Listed here are density, band gap, formation energy and volume per atom for 9 crystals of four elements. The values were obtained from calculations with rMS-RPBEl in VASP.

```
crystal	structure	density (g/cm³)	band gap (eV)	formation energy (eV/atom)	volume per atom (Å³)
TiVIrMo	F-43m	11.1	0.00	-0.569	14.45
ZrTiIrMo	F-43m	10.8	0.00	-0.543	16.47
LiCoIrSi	F-43m	10.7	0.00	-0.532	11.12
TaRuPb2O6	P4/mmm	10.0	0.00	-1.405	13.16
Sr2ScRuO6	Fm-3m	5.2	0.33	-2.336	13.22
Al3AgAs2Se2	P-4m2	4.2	1.44	-0.533	24.35
Ca2ScRuO6	Fm-3m	4.2	0.27	-2.251	12.74
Al2Ag2SeS3	C2	4.1	2.09	-0.665	22.49
Zr2HfTiS8	C222	3.9	0.51	-1.306	23.87
```

- Averaged over the 3 crystals that contain iridium, the band gap is 0.00 eV. The remaining crystals average 0.77 eV.
- Crystals with a higher density mostly have a smaller band gap.
- Not all crystals follow this pattern. For Sr2ScRuO6, the density is 5.2 g/cm³ and thus higher than the 4.2 g/cm³ of Ca2ScRuO6, while the band gap of Sr2ScRuO6 (0.33 eV) is larger than that of Ca2ScRuO6 (0.27 eV).